Films that contain tellurium: calculated electron affinity and band gap

For this exercise we took 8 films that contain tellurium and calculated their electron affinity and band gap with HSE06+D3(BJ), using VASP 6.6.1. The results are in the table. All structures had been relaxed with PBEsol before we ran the calculations described here.

\begin{tabular}{lrrrr}
\hline
crystal & crystal structure & film & electron affinity (eV) & band gap (eV) \\
\hline
TeS2(10-11) & – & 10 Å, S at the surface & 5.082 & 0.8 \\
HgCdTe2(11-20) & P3m1 & 9.2 Å & 3.775 & 1.9 \\
CdHgTeSe(11-20) & R3m & 6.7 Å & 4.041 & 1.7 \\
Mg4TeSe3(010) & Cm & 6.5 Å & 2.964 & 3.6 \\
CdHg2Te3(010) & Imm2 & 6.9 Å & 3.808 & 1.7 \\
BiSbTe2S(010) & Cm & 8.4 Å & 3.997 & 1.0 \\
LiInTe2(11-20) & P3m1 & 4.5 Å & 3.403 & 3.0 \\
SrTe(110) & rock salt & 9.4 Å & 2.247 & 2.5 \\
\hline
\end{tabular}

Looking down the electron affinity column, we found the largest value for TeS2(10-11) (5.082 eV) and the smallest for SrTe(110) (2.247 eV). The electron affinity and the band gap tended to move in opposite directions. Crystals whose electron affinity was larger mostly had a band gap that was smaller. Not all crystals followed this. Compared with BiSbTe2S(010), CdHgTeSe(11-20) had a larger electron affinity, 4.041 eV against 3.997 eV, and still a larger band gap, 1.7 eV against 1.0 eV.